Each of the 9 elemental crystals in the table was calculated with MACE-MPA-0 in MACE 0.3.16, and the table gives the resulting volume per atom, minimum optical phonon frequency and density.

```
crystal  structure  volume per atom (Å³)  min. optical phonon at Γ (cm⁻¹)  density (g/cm³)
Al             hcp                16.458                            125.6             2.72
Hf             hcp                22.423                             58.4            13.22
Au             hcp                18.092                             38.5            18.08
Ni             hcp                10.897                            135.1             8.94
C         P6_3/mmc                 5.765                            565.0             3.46
Lu             hcp                29.053                             52.6            10.00
Si        P6_3/mmc                20.499                            137.0             2.28
Ru             hcp                13.865                            180.3            12.10
Sb            R-3m                32.368                            123.8             6.25
```

Of all the entries, C reaches the highest minimum optical phonon frequency and Au the lowest, with 565.0 cm⁻¹ and 38.5 cm⁻¹ respectively. On the whole, volume per atom and minimum optical phonon frequency move in opposite directions here: where the volume per atom is larger, the minimum optical phonon frequency is mostly lower. The comparison of Sb with Au runs against the tendency: the volume per atom of Sb is larger (32.368 Å³ against 18.092 Å³), whereas its minimum optical phonon frequency is higher (123.8 cm⁻¹ against 38.5 cm⁻¹). Likewise, Si has the larger volume per atom when set against Al, at 20.499 Å³ versus 16.458 Å³, while its minimum optical phonon frequency, at 137.0 cm⁻¹, is higher than the 125.6 cm⁻¹ of Al.